### Exercise: formation energy, band gap on the k-point mesh and net spin moment per atom across crystals that contain fluorine

Using VASP with PBE+U, formation energy, band gap on the k-point mesh and net spin moment per atom were computed for 6 crystals that contain fluorine, and these values make up the table below. A gap below 0.1 eV counts as zero.

| crystal | structure | formation energy (eV/atom) | gap on the k-point mesh (eV) | net moment per atom (μB) |
|---|---|---|---|---|
| FeCu2F6 | P4_2/mnm | -2.08 | 0.0 | 0.667 |
| NiAg5F8 | R-3m | -1.48 | 0.0 | 0.214 |
| Ba2CrOF6 | Cc | -3.55 | 0.6 | 0.200 |
| Co3Sb4O6F6 | I-43m | -2.03 | 2.4 | 0.158 |
| CsZnCoF6 | Imma | -2.60 | 1.4 | 0.000 |
| CsKNi2F6 | P4/mmm | -2.62 | 5.3 | 0.000 |

If the rows are compared pairwise, the one with the larger band gap on the k-point mesh usually has the smaller net spin moment per atom. Co3Sb4O6F6 runs against this trend. Its band gap on the k-point mesh is larger than that of CsZnCoF6 (2.4 eV against 1.4 eV), yet its net spin moment per atom is larger (0.158 μB against 0.000 μB).